# Computed maximum atomic spin moment, density of states near the Fermi level and mean nearest-neighbour distance for crystals of space group Fm-3m

The table lists the maximum atomic spin moment, density of states near the Fermi level and mean nearest-neighbour distance of 14 crystals of space group Fm-3m, all calculated with PBE in Quantum ESPRESSO.

```
crystal,max. spin moment of an atom (μB),DOS within 0.2 eV of the Fermi level (states/eV per atom),mean nearest-neighbour distance (Å)
Y2AlRuO6,0.5,0.327,2.03
Ni7Cu,0.7,1.435,2.49
Ba2CaOsO6,0.8,0.471,2.18
MnFePd6,3.9,0.799,2.76
Ni7Pd,0.8,1.672,2.54
MnFeNi6,3.2,0.723,2.51
FeNi7,2.9,1.234,2.50
Y2AlFeO6,0.8,0.397,2.01
Cs2TlNiF6,0.9,0.307,2.27
Mn3Al,0.9,1.392,2.47
Sr2MgReO6,0.4,0.368,2.12
MnFePt6,3.8,0.870,2.77
Y2TiAlO6,0.3,0.424,2.03
Cs2MnTlF6,3.3,0.384,2.31
```

Taken over the whole table, a larger maximum atomic spin moment is mostly found together with a larger mean nearest-neighbour distance. Compare Ni7Pd and Cs2MnTlF6. Although the mean nearest-neighbour distance of Ni7Pd is larger (2.54 Å against 2.31 Å), its maximum atomic spin moment (0.8 μB) is smaller than the 3.3 μB of Cs2MnTlF6. The 5 crystals that contain manganese have a mean maximum atomic spin moment of 3.0 μB, the others one of 0.9 μB.